### Formation energies of crystals of space group R3m

The following table gives the formation energies of 12 crystals of space group R3m, as calculated with RPA@r2SCAN in VASP 6.6.1. The atomic positions and cell shapes were taken from an earlier relaxation with r2SCAN. Unlike the other columns, the mean atomic mass was derived from the formula of each crystal rather than calculated.

```
crystal   formation energy (eV/atom)  mean atomic mass (u)
LiCSN                          −0.45                  16.3
VSiC2                           0.09                  25.8
KLiNb2O6                       −2.65                  32.8
Ti2AlN                         −1.16                  34.2
GaAlP2                         −0.67                  39.7
GaBAsP                         −0.06                  46.6
BaPH                           −0.88                  56.4
GaAlAs2                        −0.55                  61.6
AlCuSe2                        −0.73                  62.1
Al2SbAs                        −0.46                  62.7
IrHS2                          −0.35                  64.3
BaAsH                          −0.85                  71.1
```

The formation energy ranged from −2.65 eV/atom for KLiNb2O6 to 0.09 eV/atom for VSiC2. For these crystals, the mean atomic mass was not a useful guide to the formation energy, as the two showed no clear relation.